# A table of maximum gap near the Fermi level and distance to the site's neighbours for point defects in crystals that contain molybdenum

In this example we consider 8 point defects in crystals that contain molybdenum. For each of them the maximum gap near the Fermi level and distance to the site's neighbours were calculated at the PBEsol level using VASP, and the results are collected in the following table.

| crystal | crystal structure | defect | max. gap near the Fermi level (eV) | mean distance to neighbours (Å) |
|---|---|---|---|---|
| CsMo3S3 | P6_3/m | Sb-doped, cell of 28 atoms | 0.5 | 2.8216 |
| WMoS4 | – | 16.7% Bi, sheet | 0.5 | 2.6757 |
| Mo2SeS3 | – | 25% In, sheet | 0.6 | 2.6058 |
| Rb2AgMoCl6 | Fm-3m | Se-doped, cell of 30 atoms | 0.6 | 2.4655 |
| WMoSeS3 | – | 16.7% Sc, sheet | 1.1 | 2.5339 |
| MoSeS | – | 25% P, sheet | 1.4 | 2.4050 |
| MoS2 | – | As-doped, sheet, cell of 36 atoms | 1.7 | 2.5641 |
| CaCdMo2O8 | I-4 | V-doped, cell of 24 atoms | 2.5 | 1.7298 |

In most cases, a crystal whose maximum gap near the Fermi level is larger has a distance to the site's neighbours that is smaller. Not every crystal fits this picture. For As-doped MoS2 the maximum gap near the Fermi level is 1.7 eV, which is larger than the 0.6 eV of Se-doped Rb2AgMoCl6, but for Se-doped Rb2AgMoCl6 the distance to the site's neighbours is 2.4655 Å, and that of As-doped MoS2, 2.5641 Å, is larger.